Notes on crystals that contain zinc: Fermi velocity, formation energy, density and volume per atom

Each row is one of 8 crystals that contain zinc. The columns hold the Fermi velocity, formation energy, density and volume per atom. We calculated them in GPAW 26.7.0 with PBEsol.

```
crystal               mean Fermi velocity (×10⁵ m/s)  formation energy (eV/atom)  density (g/cm³)  volume per atom (Å³)
ZnCo (WC type)                                 2.629                       0.026              8.9                 11.65
MnZn2Au (P4/mmm)                               5.467                      -0.049             11.2                 14.13
Sc2ZnSn (P4/mmm)                               3.135                      -0.505              5.7                 19.79
Nb3Zn (Pmm2)                                   3.039                       0.133              8.5                 16.79
ScVZn2 (P4/mmm)                                2.022                      -0.077              6.0                 15.66
Zn2Ge (antifluorite)                          10.349                       0.095              6.4                 17.48
ZnAg3 (Cu3Au type)                            12.212                      -0.040             10.1                 15.99
LaZnAl (P-6m2)                                 3.133                      -0.378              5.6                 22.97
```

The largest volume per atom belongs to LaZnAl (22.97 Å³). The smallest volume per atom belongs to ZnCo (11.65 Å³). The volume per atom and the density mostly move in opposite directions here. Where the volume per atom is larger, the density is usually lower.

Take Nb3Zn and ScVZn2. The volume per atom of Nb3Zn is larger, 16.79 Å³ against 15.66 Å³. But its density is higher, 8.5 g/cm³ against 6.0 g/cm³. For Nb3Zn, each atom takes up more space than in ScVZn2. Still, Nb3Zn comes out denser. This is because its mean atomic mass, 86.02 u, is higher than the 56.66 u of ScVZn2. Density is mean atomic mass over volume per atom, so this settles it.